### Computed volume per atom and minimum optical phonon frequency for crystals that contain copper

The table lists volume per atom and minimum optical phonon frequency for 8 crystals that contain copper. We compute all values with HSE06 in the unnamed code.

```
crystal             volume per atom (Å³)  min. optical phonon at Γ (cm⁻¹)
InNi2Cu (I4/mmm)                  13.054                           147.51
Cu3Pd (I4/mmm)                    12.806                           142.73
MnAlCu2 (Heusler)                 13.596                           132.44
Cu3N (ReO3 type)                  13.900                           106.02
Cu2O (Pn-3m)                      13.081                            91.36
SrCuAgGe2 (I-4m2)                 20.298                            61.52
Sr2NiCuSb2 (P-6m2)                25.852                            61.40
Cu2Sn3 (P-3m1)                    21.352                            52.51
```

The table shows the volume per atom mostly running against the minimum optical phonon frequency: higher minimum optical phonon frequency, smaller volume per atom. Compare InNi2Cu with Cu3Pd: the minimum optical phonon frequency of InNi2Cu is higher (147.51 cm⁻¹ against 142.73 cm⁻¹), and still its volume per atom is larger, at 13.054 Å³ against 12.806 Å³. The minimum optical phonon frequency is highest for InNi2Cu (147.51 cm⁻¹) and lowest for Cu2Sn3 (52.51 cm⁻¹).